# Crystals of the WC type compared by densities of states near the Fermi level

For 12 crystals of the WC type, densities of states near the Fermi level were computed using r2SCAN in Quantum ESPRESSO, and the results are collected below. Before these calculations, all structures had been relaxed using PBEsol. Unlike the other columns, the mean atomic mass needs no calculation, only the formula.

| crystal | mean atomic mass (u) | DOS within 0.2 eV of the Fermi level (states/eV per atom) |
|---|---|---|
| TiAl | 37.4 | 1.1 |
| TiCu | 55.7 | 1.0 |
| ZrHf | 134.9 | 0.8 |
| CrP | 41.5 | 0.5 |
| LiMg | 15.6 | 0.4 |
| MoP | 63.5 | 0.4 |
| BP | 20.9 | 0.3 |
| LiPt | 101.0 | 0.3 |
| BN | 12.4 | 0.2 |
| NbP | 61.9 | 0.2 |
| TaP | 106.0 | 0.1 |
| TaN | 97.5 | 0.0 |

The density of states near the Fermi level ranges from 0.0 states/eV per atom for TaN to 1.1 states/eV per atom for TiAl. For these entries, density of states near the Fermi level and mean atomic mass appear unrelated.